Here we give calculated density of states near the Fermi level and volume per atom for 14 crystals that contain aluminium. All values come from PBEsol runs in GPAW 26.7.0.

```
crystal,structure,DOS within 0.2 eV of the Fermi level (states/eV per atom),volume per atom (Å³)
AlInBi2,R3m,0.049,34.715
Nb6AlSb,Pm-3,1.345,17.455
Ti2TaAl6,C222,1.072,16.514
Ti2Al5Pt,P2,0.567,15.569
Al7Cu,C2/m,0.377,15.499
Ti2Al5W,Pmm2,0.581,15.421
Al2WMo5,P-4m2,0.443,14.959
Al4Pt3Ir,Pm,0.327,14.958
Al2Ni,antifluorite,0.432,14.935
Al5CuW2,P4/mmm,0.119,14.468
TaAl2Ni,I4/mmm,0.818,14.467
AlGaRu2,Heusler,0.824,13.333
AlFe2Si,Heusler,0.776,10.817
Al2SnPbO6,Fm-3m,0.443,10.477
```

No clear link between density of states near the Fermi level and volume per atom appears in these data. The highest density of states near the Fermi level in the table belongs to Nb6AlSb (1.345 states/eV per atom), the lowest to AlInBi2 (0.049 states/eV per atom).